# Calculated effective electron mass and minimum optical phonon frequency of crystals that contain arsenic

Calculations with PBE+D4, performed in CP2K, provide the effective electron mass and minimum optical phonon frequency of the 7 crystals that contain arsenic gathered in the following table.

```
crystal	electron mass (mₑ)	min. optical phonon at Γ (cm⁻¹)
Al3SbAsP (Cm)	0.33	75.78
Al2SbAs (P-4m2)	0.15	75.46
Al2SbAs (P3m1)	0.11	54.24
AlIn2AsP2 (P3m1)	0.07	43.33
Al3InSb2As2 (Amm2)	0.08	34.06
AlGa2As2P (I-4m2)	0.08	17.10
AlGa2SbAs2 (I-4m2)	0.03	-143.35
```

The effective electron mass ranges from 0.03 mₑ for AlGa2SbAs2 to 0.33 mₑ for Al3SbAsP. On the whole, the minimum optical phonon frequency is higher where the effective electron mass is larger, although the trend is not strict. Not every pair follows this pattern. Although AlGa2As2P has a larger effective electron mass than AlIn2AsP2, 0.08 mₑ versus 0.07 mₑ, its minimum optical phonon frequency of 17.10 cm⁻¹ is lower than that of AlIn2AsP2, which is 43.33 cm⁻¹.

Negative numbers in the phonon table follow a common convention: they denote imaginary frequencies. A structure with an imaginary frequency is not stable in the form considered here.